The table lists the change in volume per atom, distance to the site's neighbours and maximum atomic spin moment of 9 nitrogen-doped crystals. All values were calculated with PBEsol in VASP 6.6.1.

| crystal | crystal structure | defect | change in volume (%) | mean distance to neighbours (Å) | max. spin moment of an atom (μB) |
|---|---|---|---|---|---|
| K2TaNbO6 | Amm2 | N-doped, cell of 30 atoms | 0.9 | 2.02 | 0.46 |
| TiO2 | P6_222 | N-doped, cell of 27 atoms | 0.8 | 1.89 | 0.52 |
| Si3GeO8 | Cmmm | N-doped, cell of 24 atoms | 0.8 | 1.84 | 0.53 |
| SrHfO3 | I4/mcm | N-doped, cell of 30 atoms | 0.6 | 2.12 | 0.47 |
| KTaO3 | cubic perovskite | N-doped, cell of 40 atoms | 0.6 | 2.02 | 0.44 |
| YAgO2 | P6_3/mmc | N-doped, cell of 32 atoms | 0.3 | 2.22 | 0.40 |
| SiC3 | R3m | N-doped, −0.75% biaxial strain in the (0001) plane, cell of 28 atoms | -0.5 | 1.86 | 0.30 |
| Zn3Al2S6 | R3 | N-doped, cell of 33 atoms | -1.8 | 1.91 | 0.53 |
| FeCo3S8 | R-3 | N-doped, cell of 24 atoms | -2.7 | 2.07 | 0.69 |

The maximum atomic spin moment is largest for N-doped FeCo3S8 and smallest for N-doped SiC3. The change in volume per atom and the maximum atomic spin moment show no clear relation in this table.